For 8 crystals that contain indium we have calculated the volume per atom and bulk modulus with MACE-MPA-0, and the runs were done in MACE. The results are tabulated below.

| crystal | structure | volume per atom (Å³) | bulk modulus (GPa) |
|---|---|---|---|
| InCu3O2 | Cmme | 15.78 | 68.50 |
| InCu2Sb | Pmma | 19.44 | 68.97 |
| TmInAg2 | Heusler | 20.97 | 76.81 |
| Al2Ga3InP6 | Cm | 21.79 | 82.96 |
| Lu2MgIn | Heusler | 25.33 | 54.45 |
| In3SbP2 | Imm2 | 29.26 | 55.69 |
| Al3Ga2In6BSb12 | P1 | 31.86 | 45.70 |
| In2CdTe4 | I-4 | 37.14 | 24.94 |

The bulk modulus is highest for Al2Ga3InP6 (82.96 GPa) and lowest for In2CdTe4 (24.94 GPa). Taken across the table, the crystals with the higher bulk modulus mostly show the smaller volume per atom. It does not hold for Al2Ga3InP6 against InCu3O2: bulk modulus 82.96 GPa against 68.50 GPa, but volume per atom 21.79 Å³ against 15.78 Å³, so the volume per atom of Al2Ga3InP6 is larger.